# Data: maximum shift of a host atom, defect formation energy and outward shift of the neighbours of point defects in crystals that contain magnesium

15 point defects in crystals that contain magnesium, maximum shift of a host atom, defect formation energy and outward shift of the neighbours. All values calculated with r2SCAN+rVV10 in the unnamed plane-wave code.

\begin{tabular}{lrrrrr}
\hline
crystal & crystal structure & defect & max. shift of a host atom (Å) & defect formation energy (eV) & mean outward shift of neighbours (Å) \\
\hline
MgZn2Cd2Te5 & R3m & Te vacancy (next to 1 Mg and 3 Zn), cell of 29 atoms & 0.973 & 3.65 & -0.31 \\
MgMnTeO6 & P312 & O vacancy, cell of 26 atoms & 0.246 & 3.25 & 0.05 \\
MgZn3Cd2O6 & Cm & Cd-on-Zn antisite (site 1 of 3), cell of 36 atoms & 0.202 & 1.12 & 0.18 \\
Mg6Zn2BN & P4/mmm & B vacancy, cell of 39 atoms & 0.137 & -1.86 & -0.03 \\
MgSn2Pb2Se5 & Imm2 & Se-on-Pb antisite (site 2 of 2), cell of 30 atoms & 0.402 & 2.14 & 0.05 \\
MgPbTeSe & R3m & Te-on-Mg antisite, cell of 28 atoms & 0.642 & 3.44 & 0.20 \\
Mg2ZnCdO4 & P4/mmm & Cd-on-Zn antisite, cell of 32 atoms & 0.120 & 0.58 & 0.11 \\
KMgF3 & cubic perovskite & K vacancy, cell of 39 atoms & 0.071 & 7.53 & 0.07 \\
MgO & rock salt & Mg vacancy, cell of 53 atoms & 0.104 & 3.24 & 0.10 \\
MgZn2O3 & Cm & O vacancy (site 4 of 6), cell of 35 atoms & 0.236 & 4.25 & -0.21 \\
Mg2VO3 & Immm & Mg vacancy, cell of 47 atoms & 0.162 & 2.37 & 0.14 \\
LiMg14Sn & Amm2 & Li-on-Mg antisite (site 7 of 7), cell of 32 atoms & 0.030 & -0.18 & -0.02 \\
Mg2SiO4 & spinel & Mg vacancy, cell of 55 atoms & 0.137 & 9.07 & 0.08 \\
Mg6NiO8 & Fm-3m & Ni-on-Mg antisite, cell of 30 atoms & 0.011 & 3.64 & 0.00 \\
RbMgF3 & cubic perovskite & Mg vacancy, cell of 39 atoms & 0.118 & 13.94 & 0.12 \\
\hline
\end{tabular}

The outward shift of the neighbours of the Te-on-Mg antisite in MgPbTeSe, 0.20 Å, is the largest in the table. That of the Te vacancy in MgZn2Cd2Te5, −0.31 Å, is the smallest. In this table, outward shift of the neighbours does not follow defect formation energy in any clear way.

The defects are neutral. Energies refer to atoms exchanged with the pure elements.